The table lists the change in volume per atom, distance to the site's neighbours and substitution energy of 8 iridium-doped crystals, all calculated with PBEsol in the unnamed plane-wave code.

| crystal | crystal structure | defect | change in volume (%) | mean distance to neighbours (Å) | substitution energy (eV) |
|---|---|---|---|---|---|
| Co3Ru2Si5 | P4/mmm | Ir-doped, cell of 40 atoms | 1.4 | 2.64 | 0.46 |
| Ti2Pt2SiGe | P-4m2 | Ir-doped, cell of 24 atoms | 0.0 | 2.52 | 0.70 |
| CuInS2 | I-42d | Ir-doped, cell of 32 atoms | 0.8 | 2.28 | 2.61 |
| Ta2O5 | Cmmm | Ir-doped, cell of 28 atoms | -0.7 | 1.95 | 8.58 |
| Hf3N4 | I-43d | Ir-doped, cell of 28 atoms | 0.8 | 2.30 | 7.29 |
| TiCo2 | cubic Laves | Ir-doped, cell of 24 atoms | 2.1 | 2.40 | -0.34 |
| NiSi | P2_13 | Ir-doped, cell of 32 atoms | 1.2 | 2.46 | -0.30 |
| La2MgCoO6 | R-3 | Ir-doped, cell of 40 atoms | 2.0 | 1.94 | 0.60 |

The substitution energy and the change in volume per atom tend to move in opposite directions: a higher substitution energy usually comes with a smaller change in volume per atom. Ir-doped La2MgCoO6 and Ir-doped NiSi go against the tendency. With 0.60 eV against -0.30 eV, the substitution energy of Ir-doped La2MgCoO6 is higher, while its change in volume per atom, 2.0 %, is larger than that of Ir-doped NiSi, 1.2 %. For the substitution energy, the mean is 0.24 eV over the 3 crystals that contain cobalt and 3.78 eV over all others. All defects are taken as neutral. Their energies are given for atoms exchanged with the pure elements.